# Calculated maximum atomic spin moments of crystals of space group R-3m

Using HSEsol in the unnamed code, we calculated the maximum atomic spin moments of 10 crystals of space group R-3m, and the results are collected in the table below. The structures used here come from an earlier relaxation with PBE, a different method from the one used for the values. The mean atomic mass needs no calculation of this kind, as it follows from the formula alone.

| crystal | max. spin moment of an atom (μB) | mean atomic mass (u) |
|---|---|---|
| K4CrPtF12 | 1.721 | 35 |
| Mn2BrN | 3.843 | 51 |
| Mn3SnAs | 3.701 | 72 |
| CoO | 2.579 | 37 |
| MoSn3S8 | 1.288 | 59 |
| TiMn2B6 | 3.265 | 25 |
| Mn2HN | 2.921 | 31 |
| LiErSe2 | 3.002 | 83 |
| Ti2MnB6 | 3.428 | 24 |
| Mn2NF | 3.609 | 36 |

Plotting the maximum atomic spin moment against the mean atomic mass for these crystals would give a scatter with no clear trend. Those 6 crystals that contain manganese come out at 3.461 μB for the mean maximum atomic spin moment, and the remaining crystals at 2.147 μB.